Crystals that contain barium: minimum optical phonon frequency and shear modulus

Below are minimum optical phonon frequency and shear modulus for 19 crystals that contain barium, as obtained from calculations with PET-OMat-S in UPET.

```
crystal,structure,min. optical phonon at Γ (cm⁻¹),shear modulus (GPa)
Ba2VPO6,P4/mmm,-590,79.3
Ba2VAsO6,P4/mmm,-293,88.9
BaZrAl6,P4/mmm,-106,39.2
Ba2CaN2,I4/mmm,-104,18.5
BaHfTe3,Pnma,16,21.1
BaLu2Zr,P-6m2,18,8.4
Ba4Y2ScAlSe10,Cm,32,15.9
BaZn2Ni,R3m,49,15.9
BaEuNi4P4,C2/m,54,29.4
BaSrTa2O6,P4/mmm,60,74.3
BaTiTe2H2,Pmm2,63,31.9
Ba3Sn2O7,I4/mmm,67,60.5
BaTi2Sb2S,P4/mmm,68,27.5
BaCaLi2As2,P-3m1,71,29.4
BaAl3Cu,I4mm,96,31.3
Ba2VSbO6,P4/mmm,96,91.0
Ba2TaAlO6,Fm-3m,133,89.6
BaSi2,P-3m1,134,29.7
BaLiTiH6,F-43m,146,16.3
```

No clear relation between shear modulus and minimum optical phonon frequency is seen in this table. Replacing one element by the next member of its group raises the minimum optical phonon frequency at each step: Ba2VPO6 −590 cm⁻¹, Ba2VAsO6 −293 cm⁻¹, Ba2VSbO6 96 cm⁻¹. In the phonon table, negative frequencies stand for imaginary ones. An imaginary frequency means that the structure is not stable in this form.